Using VASP with BLYP, we computed the density and volume per atom of 8 crystals with the rock-salt structure. The table gives the values. The mean atomic mass in the table was taken from the formula, not calculated.

| crystal | density (g/cm³) | mean atomic mass (u) | volume per atom (Å³) |
|---|---|---|---|
| PbTe | 7.26 | 167.40 | 38.29 |
| PbSe | 7.38 | 143.09 | 32.20 |
| MnO | 5.17 | 35.47 | 11.39 |
| NaI | 3.37 | 74.95 | 36.98 |
| FeO | 5.74 | 35.92 | 10.40 |
| SrO | 4.74 | 51.81 | 18.16 |
| PbS | 6.87 | 119.63 | 28.91 |
| PtRh | 13.50 | 149.00 | 18.33 |

On the whole, the volume per atom tended to be larger where the mean atomic mass was higher. The trend did not hold for PtRh and NaI: PtRh had the higher mean atomic mass (149.00 u, against 74.95 u for NaI), but its volume per atom, 18.33 Å³, was smaller than that of NaI, 36.98 Å³.